### Calculated minimum direct gaps for crystals of space group P6_3/mmc that contain oxygen

Here you will find calculated values of the minimum direct gaps for 12 crystals of space group P6_3/mmc that contain oxygen. The calculations were done with HSE06 in VASP. The crystal structures had been relaxed with PBEsol before these calculations were made. The mean atomic mass needs no calculation. It is given by the formula of each crystal.

```
crystal  mean atomic mass (u)  minimum direct gap (eV)
LaScO3                   46.4                    5.045
Ba3BPO3                  62.7                    2.540
SrZrO3                   45.4                    4.944
ScAlO3                   24.0                    4.955
SrHfO3                   62.8                    5.277
TiO2                     26.6                    4.875
LaAlO3                   42.8                    5.071
YAuO2                    79.5                    3.650
SrTiO3                   36.7                    3.295
NaNbO2                   37.0                    2.459
BaTiO3                   46.6                    3.310
ScAgO2                   46.2                    4.191
```

Knowing the minimum direct gap of a crystal in this set does not tell you much about its mean atomic mass.